## Tungsten-doped crystals that contain cobalt: change in volume per atom and distance to the site's neighbours

Below are the change in volume per atom and distance to the site's neighbours of 6 tungsten-doped crystals that contain cobalt. They were calculated, not measured. The method was EAM, and the program was LAMMPS 22 Jul 2025.

```json
[
  {"crystal": "TaCo2", "crystal structure": "cubic Laves", "defect": "W-doped, cell of 24 atoms", "change in volume (%)": 2.82, "mean distance to neighbours (Å)": 2.4931},
  {"crystal": "FeCo", "crystal structure": "CsCl type", "defect": "W-doped, cell of 32 atoms", "change in volume (%)": 1.26, "mean distance to neighbours (Å)": 2.5117},
  {"crystal": "ZrCo2", "crystal structure": "cubic Laves", "defect": "W-doped, cell of 24 atoms", "change in volume (%)": 2.77, "mean distance to neighbours (Å)": 2.5222},
  {"crystal": "Co", "crystal structure": "fcc", "defect": "W-doped, cell of 27 atoms", "change in volume (%)": 1.79, "mean distance to neighbours (Å)": 2.5523},
  {"crystal": "TaCo3", "crystal structure": "Cu3Au type", "defect": "W-doped, cell of 32 atoms", "change in volume (%)": -0.11, "mean distance to neighbours (Å)": 2.5910},
  {"crystal": "TaAlCo2", "crystal structure": "Heusler", "defect": "W-doped, cell of 32 atoms", "change in volume (%)": -0.05, "mean distance to neighbours (Å)": 2.6089}
]
```

Crystals with a larger change in volume per atom mostly have a smaller distance to the site's neighbours. W-doped ZrCo2 and W-doped FeCo go against this tendency. W-doped ZrCo2 has the larger change in volume per atom, 2.77 % against 1.26 %. Yet its distance to the site's neighbours is larger, 2.5222 Å against 2.5117 Å. The largest change in volume per atom in the table belongs to W-doped TaCo2, with 2.82 %. The smallest belongs to W-doped TaCo3, with -0.11 %.